Outward shift of the neighbours, maximum shift of a host atom and gap between filled and empty levels of point defects in crystals that contain tellurium

Here are 16 point defects in crystals that contain tellurium, and for each one we've got the outward shift of the neighbours, maximum shift of a host atom and gap between filled and empty levels, computed with r2SCAN using VASP.

```
crystal	crystal structure	defect	mean outward shift of neighbours (Å)	max. shift of a host atom (Å)	gap between filled and empty levels (eV)
CdHg3Te4	P-43m	Cd vacancy, cell of 31 atoms	-0.26	0.26	0.000
ZnHgTeS	P3m1	Hg vacancy, cell of 35 atoms	-0.14	0.25	0.000
Cd3TeSeS	P3m1	Cd vacancy (next to 3 S and 1 Se), cell of 23 atoms	-0.03	0.22	0.000
ZnTe	zinc blende	Te vacancy, cell of 31 atoms	-0.11	0.91	1.948
Li2Cu2TeSe	P4mm	Te-on-Se antisite, cell of 24 atoms	0.08	0.23	1.039
Zn2CdTe3	P3m1	Te vacancy (next to 4 Zn), cell of 23 atoms	-0.06	1.10	1.443
Ge4Te3S	Pm	Ge vacancy (next to 1 S and 5 Te), cell of 31 atoms	0.02	0.27	0.000
ZnCd2TeSe2	P3m1	Se vacancy (next to 3 Cd and 1 Zn), cell of 23 atoms	-0.12	1.00	1.490
WTeS	–	S-on-Te antisite, sheet, cell of 36 atoms	-0.02	0.12	1.207
MgCdTe2	P3m1	Te vacancy (next to 3 Cd and 1 Mg), cell of 35 atoms	-0.19	1.44	1.574
Ga2Te5	I4/m	Ga vacancy, cell of 27 atoms	0.07	0.23	0.000
Zn5HgTe6	P3m1	Te vacancy (site 4 of 6), cell of 35 atoms	-0.47	0.78	0.818
HgTe	wurtzite	Hg vacancy, cell of 35 atoms	-0.26	0.27	0.000
Al2TeSe	–	Se-on-Te antisite, sheet, cell of 36 atoms	-0.07	0.09	2.117
Cd4Te2SeS	R3m	S-on-Se antisite, cell of 32 atoms	-0.08	0.10	0.469
Ge2SnTe2Se	P3m1	Ge-on-Se antisite, cell of 24 atoms	-0.12	0.14	0.000
```

As far as this table goes, maximum shift of a host atom and gap between filled and empty levels look unrelated. Take the 4 crystals that contain mercury: mean gap between filled and empty levels 0.204 eV. The others: mean gap between filled and empty levels 0.941 eV.